Data brief: ionisation energy and minimum direct gap of films with (100) faces

Calculated values of ionisation energy and minimum direct gap are given for 9 films with (100) faces. The calculations used PBE in CP2K. All structures were relaxed with PBEsol before these calculations.

| crystal | crystal structure | film | ionisation energy (eV) | minimum direct gap (eV) |
|---|---|---|---|---|
| RbAuO2(100) | Cmcm | 7.1 Å | 3.652 | 1.047 |
| SiSn(100) | Pmma | 4.2 Å, H-capped | 3.992 | 0.298 |
| CdPb3Te4(100) | C2/m | 7.3 Å | 4.155 | 0.634 |
| Ga3Sb2As(100) | I-4m2 | 4.2 Å | 4.798 | 0.775 |
| Mg5ZnO6(100) | C2/m | 12.7 Å | 5.258 | 3.518 |
| PdSeS(100) | Pca2_1 | 5.8 Å | 5.357 | 0.800 |
| ZrHfO4(100) | Pmmn | 7.1 Å | 6.009 | 3.653 |
| AlGaO3(100) | C2/m | 5.8 Å | 6.883 | 3.122 |
| HfTiO4(100) | Pmn2_1 | 3.9 Å | 7.637 | 4.247 |

On the whole, the minimum direct gap rises with the ionisation energy. Compare CdPb3Te4(100) with RbAuO2(100): the ionisation energy is 4.155 eV against 3.652 eV, so higher for CdPb3Te4(100), while the minimum direct gap of CdPb3Te4(100) is smaller, 0.634 eV against 1.047 eV.